### Results for crystals that contain zirconium: Fermi velocity, c-axis product of resistivity and mean free path and volume per atom

Calculations with r2SCAN in the unnamed plane-wave code were carried out for 15 crystals that contain zirconium, and the resulting Fermi velocity, c-axis product of resistivity and mean free path and volume per atom are collected below.

| crystal | structure | mean Fermi velocity (×10⁵ m/s) | c-axis product of resistivity and mean free path (×10⁻¹⁶ Ω m²) | volume per atom (Å³) |
|---|---|---|---|---|
| ZrTaC2 | R-3m | 7.70 | 9.82 | 11.985 |
| ZrF2 | I4/mmm | 2.71 | 6.02 | 12.690 |
| ZrNbN2 | P-6m2 | 4.26 | 8.44 | 11.295 |
| ZrMoN | P3m1 | 5.72 | 14.41 | 14.073 |
| ZrNbN | P3m1 | 4.13 | 21.48 | 14.875 |
| Zr3In | I4/mmm | 3.33 | 32.39 | 22.536 |
| ZrVC2 | R-3m | 4.14 | 8.84 | 10.889 |
| Zr3Sn | I4/mmm | 3.52 | 17.65 | 22.577 |
| MgZr3 | I4/mmm | 2.49 | 27.62 | 22.512 |
| ZrNbCN | P3m1 | 4.88 | 17.37 | 11.663 |
| ZrTaC2 | P4/mmm | 8.00 | 9.25 | 11.974 |
| ZrC2 | P6/mmm | 8.63 | 9.73 | 9.828 |
| ZrAu | P4/nmm | 4.91 | 17.63 | 19.921 |
| ZrWSi | P3m1 | 4.05 | 28.62 | 18.203 |
| ZrH | P4_2/mmc | 3.45 | 8.75 | 13.114 |

Crystals with a larger c-axis product of resistivity and mean free path tend to have a larger volume per atom as well, though not without exceptions. An exception is seen for ZrC2 and ZrF2: ZrC2 has the larger c-axis product of resistivity and mean free path of the two (9.73 ×10⁻¹⁶ Ω m² against 6.02 ×10⁻¹⁶ Ω m²), yet its volume per atom is smaller (9.828 Å³ against 12.690 Å³). If the table is divided, the 5 crystals that contain carbon give a mean c-axis product of resistivity and mean free path of 11.00 ×10⁻¹⁶ Ω m², and the others give 18.30 ×10⁻¹⁶ Ω m². Although the c-axis product of resistivity and mean free path is almost equal for ZrNbCN and ZrAu (17.37 ×10⁻¹⁶ Ω m² against 17.63 ×10⁻¹⁶ Ω m²), the volume per atom differs clearly, at 11.663 Å³ and 19.921 Å³. Values of the c-axis product of resistivity and mean free path range from 6.02 ×10⁻¹⁶ Ω m² for ZrF2 to 32.39 ×10⁻¹⁶ Ω m² for Zr3In.